The table below lists the effective electron mass and effective hole mass of 10 crystals that contain tin, calculated at the PBEsol level with CP2K 2026.2. All structures were first relaxed at the PBE level. The mean atomic mass column comes from the formula alone and involves no calculation.

| crystal | mean atomic mass (u) | electron mass (mₑ) | hole mass (mₑ) |
|---|---|---|---|
| Cs2CdSnI6 (P4/m) | 125.83 | 0.36 | 0.305 |
| SiSnC2 (P3m1) | 42.70 | 0.37 | 0.553 |
| TiSnPb2O6 (Pmm2) | 67.70 | 0.58 | 0.559 |
| Hf5SnN8 (R-3m) | 80.23 | 0.31 | 0.633 |
| SrSnO3 (P4/mbm) | 50.87 | 0.25 | 0.997 |
| Ge2Sn3O10 (Cmmm) | 44.09 | 0.15 | 1.582 |
| Hf2Sn3O10 (Cmmm) | 58.21 | 0.31 | 1.801 |
| Mg2GeSnO6 (R3) | 33.59 | 0.28 | 1.962 |
| Li8SnO6 (R-3) | 18.01 | 0.57 | 2.095 |
| MgZnSn2O6 (R3) | 42.31 | 0.21 | 2.109 |

- On the whole, crystals with a higher mean atomic mass have a smaller effective hole mass.
- Compare Hf2Sn3O10 with SiSnC2: mean atomic mass 58.21 u against 42.70 u, effective hole mass 1.801 mₑ against 0.553 mₑ. Here the higher mean atomic mass comes with a larger effective hole mass, contrary to the tendency.
- Splitting the table, the 7 crystals that contain oxygen give a mean effective hole mass of 1.586 mₑ and the others 0.497 mₑ.